Calculated outward shift of the neighbours, defect formation energy and maximum gap near the Fermi level for point defects in crystals that contain tin

Below are outward shift of the neighbours, defect formation energy and maximum gap near the Fermi level for 6 point defects in crystals that contain tin. All numbers come from PBEsol calculations run in VASP.

```
crystal     crystal structure                                                     defect  mean outward shift of neighbours (Å)  defect formation energy (eV)  max. gap near the Fermi level (eV)
HfSnO4                 I4_1md                        Hf-on-Sn antisite, cell of 24 atoms                                -0.003                        -5.733                                2.53
Si2GeSnC4                  Pm  C vacancy (next to 1 Ge, 1 Si and 2 Sn), cell of 31 atoms                                -0.068                         0.951                                0.76
SiGeSn2O8                Immm                        Si-on-Sn antisite, cell of 24 atoms                                -0.158                        -2.142                                1.18
SiGe4SnN8                C2/m          Sn-on-Ge antisite (4-fold site), cell of 28 atoms                                 0.107                         0.733                                1.56
SrSnO3                   Imma                               Sr vacancy, cell of 29 atoms                                 0.266                         9.287                                1.73
Si2GeSn3N8                 Pm          Sn-on-Si antisite (site 2 of 2), cell of 28 atoms                                 0.224                         3.329                                1.08
```

Of all entries, the Sr vacancy in SrSnO3 has the largest outward shift of the neighbours (0.266 Å) and the Si-on-Sn antisite in SiGeSn2O8 the smallest (-0.158 Å). Sorting by outward shift of the neighbours puts the crystals roughly, but not strictly, in order of rising defect formation energy. Compare the Hf-on-Sn antisite in HfSnO4 with the C vacancy in Si2GeSnC4. The outward shift of the neighbours of the Hf-on-Sn antisite in HfSnO4 is -0.003 Å, that of the C vacancy in Si2GeSnC4 -0.068 Å, and yet the defect formation energy of the Hf-on-Sn antisite in HfSnO4 (-5.733 eV) is lower than that of the C vacancy in Si2GeSnC4 (0.951 eV).

Energies below refer to neutral defects and to atoms exchanged with the pure elements.